### Films with (11-20) faces that contain sulfur, calculated ionisation energy, band gap and electron affinity

Calculations with r2SCAN in the unnamed code gave ionisation energy, band gap and electron affinity for 11 films with (11-20) faces that contain sulfur, as tabulated below. Before the calculations, each structure was relaxed with PBE.

```
crystal,crystal structure,film,ionisation energy (eV),band gap (eV),electron affinity (eV)
RbLuSO(11-20),R3m,7.4 Å,4.433,2.91,1.5
Sn4PbTe2S3(11-20),R3m,6.5 Å,4.479,0.59,3.9
Pb4SeS3(11-20),R-3m,10.7 Å,4.581,0.43,4.2
Pb4TeSeS2(11-20),R3m,11.0 Å,4.798,1.00,3.8
NaNdS2(11-20),R-3m,4.1 Å,5.215,1.65,3.6
Cd3TeS2(11-20),P-3m1,8.0 Å,5.266,0.67,4.6
CdPbSeS(11-20),R3m,6.3 Å,5.599,1.97,3.6
CdHgS2(11-20),P3m1,4.2 Å,6.152,2.15,4.0
Cd4SeS3(11-20),P3m1,10.6 Å,6.200,1.96,4.2
MgZn3Se2S2(11-20),P3m1,6.0 Å,6.229,2.90,3.3
Zn3CdS4(11-20),P3m1,9.8 Å,6.393,2.62,3.8
```

The table shows a tendency for band gap to be smaller where electron affinity is larger. CdHgS2(11-20) and NaNdS2(11-20) run against this tendency. CdHgS2(11-20) has the larger electron affinity, 4.0 eV against 3.6 eV, yet its band gap is larger: 2.15 eV against 1.65 eV. The same deviation appears for Cd4SeS3(11-20) and Sn4PbTe2S3(11-20). With 4.2 eV against 3.9 eV, the electron affinity of Cd4SeS3(11-20) is larger. Its band gap, 1.96 eV, is nevertheless larger than that of Sn4PbTe2S3(11-20), 0.59 eV. Values of electron affinity range from 1.5 eV for RbLuSO(11-20) to 4.6 eV for Cd3TeS2(11-20).